The table lists the longitudinal speed of sound, Young's modulus and formation energy of 17 crystals that contain niobium. All values were calculated with PET-OMAD-S in UPET.

| crystal | longitudinal speed of sound (km/s) | Young's modulus (GPa) | formation energy (eV/atom) |
|---|---|---|---|
| Ta2Nb2VN5 (P-6m2) | 7.3 | 497.57 | -1.33 |
| TaNbVN3 (P3m1) | 7.6 | 510.86 | -1.33 |
| Ta2Nb4N3 (C2/m) | 6.0 | 285.92 | -1.08 |
| Li3NbTeS3 (R3m) | 2.6 | 13.43 | -1.00 |
| TiNbC2 (P2/m) | 8.4 | 383.56 | -0.82 |
| NbAlRh2 (P4/mmm) | 5.9 | 251.65 | -0.77 |
| NbP (rock salt) | 6.2 | 138.04 | -0.68 |
| HfNb2Si6 (C222) | 6.7 | 266.19 | -0.63 |
| HfNbSi4 (F222) | 6.4 | 257.65 | -0.63 |
| TiNbSi2 (Cmmm) | 6.4 | 152.79 | -0.50 |
| Hf4TiTaNb2Si8 (Cmmm) | 4.9 | 124.70 | -0.47 |
| Ta2NbGe6 (C222) | 5.3 | 257.64 | -0.37 |
| Nb2SiC (Pmc2_1) | 6.4 | 215.05 | -0.26 |
| NbMo2 (CdI2 type) | 5.7 | 202.74 | -0.07 |
| NbWMo2 (P2/m) | 5.4 | 232.87 | -0.05 |
| NbWMo5 (Fmm2) | 5.6 | 238.74 | -0.02 |
| Ta5Nb (P2/m) | 3.6 | 75.41 | 0.00 |

At the top of the range in Young's modulus stands TaNbVN3, with 510.86 GPa. At the bottom stands Li3NbTeS3, with 13.43 GPa. The Young's modulus and the longitudinal speed of sound tend to rise together. A higher Young's modulus is mostly found with a higher longitudinal speed of sound. One exception is Ta2NbGe6 compared with NbP: Ta2NbGe6 has the higher Young's modulus of the two (257.64 GPa against 138.04 GPa), yet its longitudinal speed of sound is lower (5.3 km/s against 6.2 km/s). Of these crystals, 3 contain nitrogen. Their mean Young's modulus is 431.45 GPa. For the others, it is 200.75 GPa.